The table below lists the mean nearest-neighbour distance and work function of 9 sheets that contain tellurium, all calculated with LDA in CP2K.

| crystal | form | mean nearest-neighbour distance (Å) | work function (eV) |
|---|---|---|---|
| Ni2SbTe2 | 2 layers | 2.548 | 4.78 |
| SiTe2 | 2 layers | 2.697 | 5.04 |
| TiTe2 | turned 180°, Te over a deeper Te | 2.730 | 5.08 |
| ZrTiTe2Se2 | single layer | 2.632 | 5.20 |
| Ti2Te2SeS | single layer | 2.530 | 5.21 |
| Ga2Te2Se | single layer | 2.702 | 5.26 |
| ZrTiSnTe6 | single layer | 2.801 | 5.28 |
| ScGaGeTe4 | single layer | 2.762 | 5.32 |
| GeSn2Te4Se2 | single layer | 2.731 | 5.39 |

- The work function is largest for GeSn2Te4Se2, at 5.39 eV, and smallest for Ni2SbTe2, at 4.78 eV.
- The work function and the mean nearest-neighbour distance tend to rise together: where the work function is larger, the mean nearest-neighbour distance is usually larger too.
- A case that runs against it is Ti2Te2SeS, whose work function of 5.21 eV exceeds the 5.04 eV of SiTe2, while its mean nearest-neighbour distance of 2.530 Å is smaller than the value for SiTe2, 2.697 Å.
- Likewise, GeSn2Te4Se2 has a larger work function than ZrTiSnTe6 (5.39 eV versus 5.28 eV), but its mean nearest-neighbour distance is smaller, with 2.731 Å for GeSn2Te4Se2 compared with 2.801 Å for ZrTiSnTe6.
- For the 4 crystals that contain selenium, the work function averages 5.26 eV, whereas the remaining crystals have a mean of 5.10 eV.